## Calculated work function and density of states near the Fermi level for films that contain yttrium

The following table gathers the work function and density of states near the Fermi level of 6 films that contain yttrium. All values come from calculations with LDA, carried out in SIESTA. The crystal structures used here had been relaxed beforehand with r2SCAN.

```
crystal	crystal structure	film	work function (eV)	DOS within 0.2 eV of the Fermi level (states/eV per atom)
Y4InAgHg2(11-20)	R-3m	12.9 Å	3.172	1.1
YRh2Si2(100)	I4/mmm	6.0 Å	4.185	0.6
YGa3(111)	Cu3Au type	7.3 Å	3.933	0.6
YNbN2(11-20)	P6_3/mmc	7.9 Å	2.677	0.5
YZrN2(11-20)	R-3m	13.2 Å	2.143	0.3
Y4HfN5(110)	I4/m	10.7 Å	1.316	0.2
```

Of the crystals in the table, YRh2Si2(100) has the largest work function, 4.185 eV, and Y4HfN5(110) the smallest, 1.316 eV. The table suggests that the density of states near the Fermi level generally follows the work function: crystals whose work function is larger mostly have a density of states near the Fermi level that is higher too. The tendency does not hold for YRh2Si2(100) and Y4InAgHg2(11-20). With a larger work function (4.185 eV against 3.172 eV), YRh2Si2(100) still has a lower density of states near the Fermi level (0.6 states/eV per atom against 1.1 states/eV per atom). If we separate out the 3 crystals that contain nitrogen, their mean work function comes to 2.045 eV, compared with 3.763 eV for the others.